Computed Fermi velocity and density of states near the Fermi level for a set of crystals of two elements

The following table gives 8 crystals of two elements together with their Fermi velocity and density of states near the Fermi level, as obtained from WC calculations run in GPAW 26.7.0. Keep in mind that a different method, r2SCAN, was used to relax the crystal structures before these calculations were done. The mean atomic mass in the table is not a calculated result. It follows directly from the chemical formula.

| crystal | structure | mean Fermi velocity (×10⁵ m/s) | mean atomic mass (u) | DOS within 0.2 eV of the Fermi level (states/eV per atom) |
|---|---|---|---|---|
| TiMo | R-3m | 4.0 | 71.9 | 1.29 |
| TaRu3 | Cu3Au type | 4.8 | 121.0 | 1.13 |
| CaHg | CsCl type | 7.5 | 120.3 | 0.61 |
| TiH2 | fluorite | 1.9 | 16.6 | 0.58 |
| SnSb | P6/mmm | 13.4 | 120.2 | 0.53 |
| FeSi | CsCl type | 1.8 | 42.0 | 0.34 |
| CaSi2 | R-3m | 4.0 | 32.1 | 0.29 |
| GeSn | P-3m1 | 4.4 | 95.7 | 0.23 |

If you sort the table by mean atomic mass, you will find that a higher mean atomic mass generally means a higher Fermi velocity. Not every pair follows this pattern. Compare TaRu3 and SnSb: TaRu3 has the higher mean atomic mass, 121.0 u to 120.2 u, and still its Fermi velocity, 4.8 ×10⁵ m/s, is lower than the 13.4 ×10⁵ m/s of SnSb. At one end of the range is SnSb, whose Fermi velocity is highest in the table at 13.4 ×10⁵ m/s, and at the other end is FeSi, whose Fermi velocity is lowest, at 1.8 ×10⁵ m/s. CaHg and SnSb have nearly the same mean atomic mass, 120.3 u and 120.2 u, but clearly different values of Fermi velocity: 7.5 ×10⁵ m/s and 13.4 ×10⁵ m/s.